The table below lists the maximum shift of a host atom, defect formation energy and outward shift of the neighbours of 10 point defects in crystals that contain germanium. All values were calculated with PBE in CP2K 2026.2.

```
crystal   crystal structure                                                                                        defect  max. shift of a host atom (Å)  defect formation energy (eV)  mean outward shift of neighbours (Å)
SiGe5                    Cm  Si-on-Ge antisite (site 3 of 5), +1.5% biaxial strain in the (11-20) plane, cell of 24 atoms                          0.049                          -0.1                                 -0.04
SiGe4                  R-3m                                             Si-on-Ge antisite (site 4 of 4), cell of 30 atoms                          0.050                           0.1                                 -0.05
GeSnO4               Pmn2_1                                                           Sn-on-Ge antisite, cell of 24 atoms                          0.134                           0.2                                  0.11
GeTe                    R3m                                                                  Ge vacancy, cell of 31 atoms                          0.150                           0.8                                  0.01
PdIrGe               P4/nmm                                                                  Pd vacancy, cell of 23 atoms                          0.233                           1.0                                 -0.23
Si2Ge                  C2/m                                                    Si vacancy (site 2 of 4), cell of 35 atoms                          0.287                           2.5                                 -0.22
Si7Ge                 P-43m                                          Si vacancy (next to 1 Ge and 3 Si), cell of 31 atoms                          0.296                           3.5                                 -0.12
SiGe                     Cm                                                    Ge vacancy (site 1 of 5), cell of 29 atoms                          0.393                           2.9                                 -0.26
Si3Ge                  P3m1                        Ge vacancy, −1.5% biaxial strain in the (0001) plane, cell of 35 atoms                          0.430                           3.1                                 -0.35
Si5Ge4Sn               Imm2                                          Ge vacancy (next to 2 Ge and 2 Si), cell of 49 atoms                          0.587                           2.8                                 -0.41
```

The defect formation energy ranges from -0.1 eV for the Si-on-Ge antisite in SiGe5 to 3.5 eV for the Si vacancy in Si7Ge. As a general tendency, the maximum shift of a host atom and the defect formation energy rise together: crystals whose maximum shift of a host atom is larger usually have a higher defect formation energy. This does not hold for the Ge vacancy in Si5Ge4Sn and the Si vacancy in Si7Ge. Although the Ge vacancy in Si5Ge4Sn has the larger maximum shift of a host atom of the two (0.587 Å against 0.296 Å), its defect formation energy is lower, at 2.8 eV against 3.5 eV. The 7 crystals that contain silicon have a mean defect formation energy of 2.1 eV, against 0.7 eV for the rest.

Each defect is treated as neutral, and its energy is taken with the pure elements as the source and destination of the exchanged atoms.